Computed ionisation energy, electron affinity and minimum direct gap of films with (11-20) faces that contain sulfur

This table gives computed ionisation energy, electron affinity and minimum direct gap for 12 films with (11-20) faces that contain sulfur. The calculations used PBEsol as implemented in GPAW with local orbitals.

| crystal | crystal structure | film | ionisation energy (eV) | electron affinity (eV) | minimum direct gap (eV) |
|---|---|---|---|---|---|
| CdHgTeS(11-20) | P3m1 | 8.7 Å | 5.495 | 4.4 | 1.108 |
| Ga2CS(11-20) | R3m | 5.3 Å | 4.883 | 4.5 | 0.334 |
| ZnS(11-20) | wurtzite | 3.8 Å | 6.342 | 3.0 | 3.365 |
| GaCuS2(11-20) | P3m1 | 7.5 Å | 5.039 | 4.1 | 0.965 |
| GeSnSeS(11-20) | R3m | 8.0 Å | 4.638 | 3.9 | 0.822 |
| Pb2SeS(11-20) | R-3m | 8.5 Å | 4.510 | 3.4 | 1.175 |
| GeS(11-20) | R3m | 22.6 Å | 4.633 | 4.1 | 0.611 |
| Zn3SeS2(11-20) | P3m1 | 5.8 Å | 5.916 | 3.7 | 2.345 |
| MgCdS2(11-20) | – | 8 Å, S at the surface | 6.391 | 4.0 | 2.392 |
| Sn2SeS(11-20) | R-3m | 4.1 Å | 4.740 | 3.5 | 1.418 |
| CdS(11-20) | wurtzite | 8.3 Å | 6.207 | 4.3 | 1.890 |
| MgCdTeS(11-20) | – | 8 Å, Te at the surface | 5.118 | 3.7 | 1.387 |

At 6.391 eV, MgCdS2(11-20) shows the highest ionisation energy of the set. Pb2SeS(11-20) shows the lowest, with 4.510 eV. Crystals with a larger minimum direct gap tend to have a higher ionisation energy. The trend is not strict.

An exception appears for Pb2SeS(11-20) and Ga2CS(11-20). Their minimum direct gaps are 1.175 eV and 0.334 eV, so the minimum direct gap of Pb2SeS(11-20) is larger. Their ionisation energies are 4.510 eV and 4.883 eV, so the ionisation energy of Pb2SeS(11-20) is lower. The mean ionisation energy is 5.803 eV over the 4 crystals that contain cadmium. It is 5.088 eV over the remaining crystals.